Results for crystals of two elements: Poisson's ratio and transverse speed of sound

The following table contains the calculated Poisson's ratio and transverse speed of sound for 13 crystals of two elements. All values were obtained with PBEsol in the unnamed code.

\begin{tabular}{lrr}
\hline
crystal & Poisson's ratio & transverse speed of sound (km/s) \\
\hline
AlIn (R-3m) & 0.44 & 1.07 \\
In2Cd (antifluorite) & 0.43 & 0.93 \\
Cd3Cu (Cu3Au type) & 0.40 & 1.40 \\
NbO2 (fluorite) & 0.39 & 3.09 \\
ZrMn2 (cubic Laves) & 0.39 & 2.46 \\
Pt2Sn3 (P6\_3/mmc) & 0.37 & 1.68 \\
ZrAg (P4/mmm) & 0.36 & 2.05 \\
V3Mo2 (R-3m) & 0.35 & 3.03 \\
NbMo (P2\_1/m) & 0.34 & 2.93 \\
VRh8 (I4/mmm) & 0.26 & 3.72 \\
GeO2 (P3\_221) & 0.23 & 2.39 \\
FeIr3 (Cu3Au type) & 0.23 & 3.48 \\
Si3Ge5 (P-43m) & 0.21 & 3.58 \\
\hline
\end{tabular}

- The Poisson's ratio was highest for AlIn (0.44) and lowest for Si3Ge5 (0.21).
- When the crystals were compared pairwise, the one with the higher transverse speed of sound usually had the lower Poisson's ratio.
- Compared with GeO2, NbO2 had a higher transverse speed of sound (3.09 km/s against 2.39 km/s) but a higher Poisson's ratio (0.39 against 0.23), contrary to the trend.